**Germanium-doped crystals, calculated density of states near the Fermi level, change in volume per atom and distance to the site's neighbours**

Listed below are 6 germanium-doped crystals together with their density of states near the Fermi level, change in volume per atom and distance to the site's neighbours. All values were calculated with PBEsol using the unnamed code.

| crystal | crystal structure | defect | DOS within 0.4 eV of the Fermi level (states/eV per atom) | change in volume (%) | mean distance to neighbours (Å) |
|---|---|---|---|---|---|
| Nb2Si3C5 | P3m1 | Ge-doped, cell of 40 atoms | 0.34 | 2.47 | 2.4115 |
| AlB2AsP2 | Cm | Ge-doped, +3% biaxial strain in the (10-10) plane, cell of 24 atoms | 0.18 | 1.45 | 2.1097 |
| YSi2 | I4_1/amd | Ge-doped, cell of 30 atoms | 0.42 | 0.68 | 2.4283 |
| HfCoNiSi2 | C2/m | Ge-doped, cell of 30 atoms | 0.63 | 0.65 | 2.2987 |
| Nb5Si3 | P6_3/mcm | Ge-doped, cell of 32 atoms | 0.66 | 0.38 | 2.8003 |
| Fe3Sn | P6_3/mmc | Ge-doped, cell of 24 atoms | 0.77 | -2.24 | 2.6122 |

Change in volume per atom and density of states near the Fermi level tend to run in opposite directions: where the change in volume per atom is larger, the density of states near the Fermi level is mostly lower. An exception is found for Ge-doped Nb2Si3C5 and Ge-doped AlB2AsP2: the change in volume per atom of Ge-doped Nb2Si3C5 is larger (2.47 % against 1.45 %), yet its density of states near the Fermi level is higher (0.34 states/eV per atom against 0.18 states/eV per atom). The largest change in volume per atom in the table is found for Ge-doped Nb2Si3C5 (2.47 %), the smallest for Ge-doped Fe3Sn (-2.24 %).